Mean nearest-neighbour distance and surface energy for a set of films that contain silver

We report the mean nearest-neighbour distance and surface energy of 9 films that contain silver. The values were obtained from PET-OMAD-S calculations in UPET 0.3.1.

```json
[
  {"crystal": "InAgSn(010)", "crystal structure": "Amm2", "film": "6.9 Å", "mean nearest-neighbour distance (Å)": 2.8669, "surface energy (J/m²)": 0.588},
  {"crystal": "In4CuAg(100)", "crystal structure": "I422", "film": "13.5 Å", "mean nearest-neighbour distance (Å)": 2.7499, "surface energy (J/m²)": 0.676},
  {"crystal": "Ca2AgGe(010)", "crystal structure": "Amm2", "film": "7.7 Å", "mean nearest-neighbour distance (Å)": 2.8131, "surface energy (J/m²)": 0.700},
  {"crystal": "Ag2PdSn(100)", "crystal structure": "Pmmn", "film": "7.0 Å", "mean nearest-neighbour distance (Å)": 2.7574, "surface energy (J/m²)": 0.893},
  {"crystal": "Cu2AgSn(001)", "crystal structure": "Cmcm", "film": "4.4 Å", "mean nearest-neighbour distance (Å)": 2.6066, "surface energy (J/m²)": 0.919},
  {"crystal": "CuAg(110)", "crystal structure": "P4/nmm", "film": "7.9 Å", "mean nearest-neighbour distance (Å)": 2.5108, "surface energy (J/m²)": 1.345},
  {"crystal": "AgAu2Pt3(010)", "crystal structure": "Amm2", "film": "8.3 Å", "mean nearest-neighbour distance (Å)": 2.6564, "surface energy (J/m²)": 1.643},
  {"crystal": "TaAgW3(010)", "crystal structure": "Cm", "film": "9.1 Å", "mean nearest-neighbour distance (Å)": 2.6608, "surface energy (J/m²)": 2.567},
  {"crystal": "Ag2Mo3(100)", "crystal structure": "C2/m", "film": "13.6 Å", "mean nearest-neighbour distance (Å)": 2.5070, "surface energy (J/m²)": 2.622}
]
```

- The surface energy mostly decreases as the mean nearest-neighbour distance increases, so a larger mean nearest-neighbour distance usually means a lower surface energy.
- TaAgW3(010) and Cu2AgSn(001) run against this tendency. TaAgW3(010) has the larger mean nearest-neighbour distance of the two (2.6608 Å against 2.6066 Å), yet its surface energy is higher (2.567 J/m² against 0.919 J/m²).
- With mean nearest-neighbour distance values of 2.6564 Å and 2.6608 Å, AgAu2Pt3(010) and TaAgW3(010) are close in mean nearest-neighbour distance. Their surface energy values, 1.643 J/m² and 2.567 J/m², are clearly apart.
- The mean nearest-neighbour distance is largest for InAgSn(010) and smallest for Ag2Mo3(100).